Here are 9 point defects in crystals that contain gallium with their change in volume per atom, distance to the site's neighbours and substitution energy. The values come from PBE calculations run in CP2K.

```
crystal     crystal structure                      defect  change in volume (%)  mean distance to neighbours (Å)  substitution energy (eV)
AlGa2InP4               P-4m2   O-doped, cell of 32 atoms                 -1.62                            2.280                      -1.0
ScAlGa2N4               P-42m  Si-doped, cell of 32 atoms                 -0.63                            1.798                       0.0
GaInSb2                 P-4m2  Zn-doped, cell of 32 atoms                 -0.43                            2.699                       0.3
GaInBi2O6                  R3  Cd-doped, cell of 30 atoms                 -2.06                            2.221                       0.4
Al5GaAs6                 Pmm2  Sb-doped, cell of 24 atoms                  2.14                            2.630                       0.7
Al2GaInSb4                 Pm  Hg-doped, cell of 32 atoms                  0.76                            2.828                       0.9
GaInAs2                 P-4m2  Ge-doped, cell of 32 atoms                 -0.42                            2.560                       0.9
GaP               zinc blende  Te-doped, cell of 32 atoms                  3.23                            2.688                       1.4
Al2GaP3                    Cm  Sn-doped, cell of 24 atoms                  2.52                            2.582                       2.1
```

- The substitution energy runs from -1.0 eV for O-doped AlGa2InP4 up to 2.1 eV for Sn-doped Al2GaP3.
- As a rule, though with exceptions, the substitution energy is higher where the change in volume per atom is larger.
- Compare Si-doped ScAlGa2N4 and Cd-doped GaInBi2O6: Si-doped ScAlGa2N4 has a change in volume per atom of -0.63 % and Cd-doped GaInBi2O6 one of -2.06 %, so Si-doped ScAlGa2N4 has the larger change in volume per atom. Its substitution energy is lower, though: 0.0 eV for Si-doped ScAlGa2N4, 0.4 eV for Cd-doped GaInBi2O6.
- 5 of the crystals contain indium. Their substitution energy averages 0.3 eV, while the others come to 1.1 eV.

All defects here are neutral. Their energies are for atoms exchanged with the pure elements.